Point defects in crystals that contain oxygen: gap between filled and empty levels and substitution energy

Calculated with BEEF-vdW in VASP: gap between filled and empty levels and substitution energy of 8 point defects in crystals that contain oxygen.

| crystal | crystal structure | defect | gap between filled and empty levels (eV) | substitution energy (eV) |
|---|---|---|---|---|
| SrTiO3 | I4/mcm | Pb-doped, cell of 40 atoms | 1.946 | 7.94 |
| ZnO | wurtzite | Se-doped, cell of 36 atoms | 0.453 | 4.46 |
| SiO2 | P3_221 | Pd-doped, cell of 54 atoms | 0.624 | 11.15 |
| SrRu2O6 | P-31m | N-doped, cell of 27 atoms | 0.000 | 2.92 |
| TiO2 | I4_1/amd | Pd-doped, cell of 30 atoms | 1.480 | 9.22 |
| MgAl2O4 | Cmcm | P-doped, cell of 70 atoms | 1.178 | 9.27 |
| Y2Si2O7 | C2/m | Hf-doped, cell of 33 atoms | 0.209 | 2.94 |
| GaInO3 | P6_3/mmc | Ni-doped, cell of 40 atoms | 0.000 | 3.63 |

Crystals with a larger gap between filled and empty levels mostly have a higher substitution energy as well. Against the trend, Pb-doped SrTiO3 has a larger gap between filled and empty levels than Pd-doped SiO2, 1.946 eV against 0.624 eV, and a substitution energy that is lower, 7.94 eV against 11.15 eV.

All defects here are neutral, and atoms are exchanged with the pure elements.